### Ionisation energy, electron affinity and net spin moment per atom of films that contain vanadium

The ionisation energy, electron affinity and net spin moment per atom in this table came from PBE calculations run in SIESTA, one for each of the 6 films that contain vanadium.

| crystal | crystal structure | film | ionisation energy (eV) | electron affinity (eV) | net moment per atom (μB) |
|---|---|---|---|---|---|
| VMnO4(001) | P2_1/c | 4.9 Å | 6.4 | 5.48 | 0.7 |
| VCrO4(110) | I4_1md | 4.6 Å | 5.9 | 5.56 | 0.5 |
| TiVO4(100) | Pmn2_1 | 4.4 Å | 5.2 | 5.07 | 0.2 |
| V2Sn3O10(001) | – | 8 Å, V at the surface | 5.0 | 5.03 | 0.1 |
| Zr3VO8(001) | Immm | 6.8 Å | 4.6 | 4.27 | 0.1 |
| VNiSi(110) | half-Heusler | 7.8 Å | 4.5 | 4.47 | 0.0 |

As a tendency rather than a strict rule, the crystals with the larger net spin moments per atom also had the higher ionisation energies. Of all the crystals, VMnO4(001) had the largest net spin moment per atom, 0.7 μB, and VNiSi(110) had the smallest net spin moment per atom, 0.0 μB.